**Survey of change in volume per atom and distance to the site's neighbours across point defects in crystals that contain cadmium**

The table below lists the change in volume per atom and distance to the site's neighbours of 10 point defects in crystals that contain cadmium, calculated with PET-MAD-S 1.6 in UPET 0.3.1.

| crystal | crystal structure | defect | change in volume (%) | mean distance to neighbours (Å) |
|---|---|---|---|---|
| Cd2SeS | P-4m2 | As-doped, cell of 32 atoms | 0.91 | 2.560 |
| CdS | zinc blende | Se-doped, cell of 32 atoms | 0.78 | 2.635 |
| CdAs2 | I4_122 | In-doped, cell of 24 atoms | 0.42 | 2.758 |
| Zn5CdTe6 | Cm | 20% Li | 0.33 | 2.700 |
| CdSnO3 | R32 | Nb-doped, cell of 40 atoms | 0.00 | 2.016 |
| Cd4SiSnO8 | F-43m | 25% In | −0.05 | 2.237 |
| Cd | hcp | 2.78% Al | −0.83 | 2.929 |
| CdPbF4 | R-3m | 14.3% Ga | −1.00 | 2.315 |
| Cd5HgO6 | C2/m | Zn-doped, cell of 36 atoms | −1.29 | 2.225 |
| CdHg2Te3 | C2 | 16.7% Cl | −4.44 | 2.789 |

The data do not indicate a systematic dependence of the distance to the site's neighbours on the change in volume per atom. Averaged over the 3 crystals that contain oxygen, the distance to the site's neighbours is 2.159 Å. The remaining crystals average 2.669 Å. With a distance to the site's neighbours of 2.929 Å, Cd with 2.78% Al stands at the top of the set. Nb-doped CdSnO3 stands at the bottom, with 2.016 Å.